# Calculated band gap and mean nearest-neighbour distance across crystals of space group P-3m1 that contain sulfur

For 17 crystals of space group P-3m1 that contain sulfur, the table gives the band gap and mean nearest-neighbour distance that VASP yields at the r2SCAN level.

| crystal | band gap (eV) | mean nearest-neighbour distance (Å) |
|---|---|---|
| Zn2Cd4Se3S3 | 0.00 | 2.709 |
| Hg2PbS3 | 0.00 | 2.812 |
| Cd2PbS3 | 0.95 | 2.779 |
| ZnSn2S3 | 0.00 | 2.746 |
| CsLi3S2 | 3.08 | 2.495 |
| Mg2ZnS3 | 2.12 | 2.567 |
| Zn2PbS3 | 0.30 | 2.618 |
| NaIrS2 | 1.41 | 2.523 |
| Zr4SeC2S | 0.00 | 2.437 |
| CdPb2Te2S | 0.57 | 3.022 |
| SrAg2S2 | 1.24 | 2.724 |
| In2S3 | 1.12 | 2.580 |
| Hf2SN2 | 1.19 | 2.246 |
| Cu4AgS4 | 0.00 | 2.273 |
| Y2SbTe2S | 0.00 | 2.986 |
| La2S3 | 2.64 | 2.879 |
| LiIrS2 | 1.39 | 2.461 |

The mean nearest-neighbour distance reaches its maximum for CdPb2Te2S (3.022 Å) and its minimum for Hf2SN2 (2.246 Å). Across the table, the mean nearest-neighbour distance gives no clear guide to the band gap. The mean nearest-neighbour distance grows at every step of the series Zn2PbS3 2.618 Å, Cd2PbS3 2.779 Å, Hg2PbS3 2.812 Å. Compare ZnSn2S3 and SrAg2S2: the mean nearest-neighbour distance is almost equal (2.746 Å, 2.724 Å), whereas the band gap differs clearly (0.00 eV, 1.24 eV).